### Computed density, band gap and mean nearest-neighbour distance for a set of crystals that contain aluminium

This table gathers calculated values of the density, band gap and mean nearest-neighbour distance for 9 crystals that contain aluminium. All of them come from vdW-DF3-opt2 calculations run in Quantum ESPRESSO 7.5.

\begin{tabular}{lrrrr}
\hline
crystal & structure & density (g/cm³) & band gap (eV) & mean nearest-neighbour distance (Å) \\
\hline
Zn3Al3SbAs2Se3 & Cm & 4.521 & 0.83 & 2.462 \\
InAlSb2 & Pmn2\_1 & 4.940 & 0.25 & 2.715 \\
LaAlO3 & R-3c & 6.465 & 3.97 & 2.029 \\
AlN & P4\_2/mnm & 3.090 & 3.74 & 1.874 \\
AlPt3 & Cu3Au type & 17.126 & 0.00 & 2.758 \\
AlAgO2 & P6\_3/mmc & 6.194 & 1.50 & 1.976 \\
Al3Ga2InAs6 & P3m1 & 4.501 & 0.17 & 2.488 \\
AlIn2Sb3 & Imm2 & 5.168 & 0.00 & 2.732 \\
AlCu5Au2 & I4/mmm & 11.469 & 0.00 & 2.554 \\
\hline
\end{tabular}

Averaged over the 3 crystals that contain indium, the band gap is 0.14 eV. For the rest of the table the mean is 1.67 eV. As a broad tendency, the crystals with a larger band gap are the ones with a smaller mean nearest-neighbour distance, though not in every case. A counterexample appears with InAlSb2 and Al3Ga2InAs6: with 0.25 eV against 0.17 eV, InAlSb2 has the larger band gap, and still its mean nearest-neighbour distance is larger, at 2.715 Å compared with 2.488 Å.